# Minimum direct gaps across crystals of the CdI2 type

Calculations with PBE0, run in PySCF, supply the minimum direct gaps of the 7 crystals of the CdI2 type in the table. A prior relaxation with PBE+D3(BJ) supplies the crystal structures for these calculations. The mean atomic mass does not come from the calculations but follows directly from the formula.

```json
[
  {"crystal": "PbI2", "minimum direct gap (eV)": 3.503, "mean atomic mass (u)": 154},
  {"crystal": "HfSe2", "minimum direct gap (eV)": 2.900, "mean atomic mass (u)": 112},
  {"crystal": "SnSe2", "minimum direct gap (eV)": 2.090, "mean atomic mass (u)": 92},
  {"crystal": "ZrSe2", "minimum direct gap (eV)": 2.316, "mean atomic mass (u)": 83},
  {"crystal": "HfS2", "minimum direct gap (eV)": 3.476, "mean atomic mass (u)": 81},
  {"crystal": "SnS2", "minimum direct gap (eV)": 3.167, "mean atomic mass (u)": 61},
  {"crystal": "ZrS2", "minimum direct gap (eV)": 2.918, "mean atomic mass (u)": 52}
]
```

Of all entries, PbI2 shows the largest minimum direct gap (3.503 eV), while SnSe2 shows the smallest (2.090 eV). We find no clear connection between the minimum direct gap and the mean atomic mass among these crystals. HfSe2 and ZrS2 have nearly the same minimum direct gap, 2.900 eV and 2.918 eV, but their mean atomic mass differs clearly: 112 u against 52 u.